**Computed volume per atom and effective hole mass for crystals of four elements**

Calculated values, AM05 in SIESTA 5.4.2: volume per atom and effective hole mass for 13 crystals of four elements, one row per crystal.

| crystal | structure | volume per atom (Å³) | hole mass (mₑ) |
|---|---|---|---|
| Li2MoSnO6 | R3 | 11.5 | 1.894 |
| Mg2Zn5CdO8 | Pm | 12.4 | 0.701 |
| MgZn6CdO8 | Pm | 12.5 | 0.638 |
| Ba2ZrTiO6 | Fm-3m | 13.6 | 1.147 |
| Na4SiGeO6 | Cm | 13.7 | 3.810 |
| Ba2ScTaO6 | P4/mmm | 13.9 | 1.562 |
| ScAlBi2O6 | P-6m2 | 13.9 | 1.408 |
| Li2NbSbO6 | Amm2 | 14.7 | 2.593 |
| Cu4SiGeS6 | P1 | 17.8 | 0.405 |
| Mg3PbSe2S2 | Cmmm | 21.7 | 0.515 |
| AlGa3SbAs3 | Cm | 24.7 | 0.076 |
| Al5GaSb2As4 | P1 | 25.1 | 0.188 |
| ZnCd3Te3Se | R3m | 31.1 | 0.177 |

The volume per atom of ZnCd3Te3Se, 31.1 Å³, is the largest volume per atom here, while that of Li2MoSnO6, 11.5 Å³, is the smallest volume per atom. I see a tendency for the effective hole mass to be smaller where the volume per atom is larger. Compare Li2NbSbO6 and Mg2Zn5CdO8. The volume per atom of Li2NbSbO6 is larger (14.7 Å³ against 12.4 Å³), and still its effective hole mass is larger (2.593 mₑ against 0.701 mₑ). The volume per atom hardly separates Ba2ZrTiO6 from Na4SiGeO6 (13.6 Å³ against 13.7 Å³), while the effective hole mass does: 1.147 mₑ against 3.810 mₑ. Averaged over the 8 crystals that contain oxygen, the volume per atom is 13.3 Å³. For the rest it is 24.1 Å³.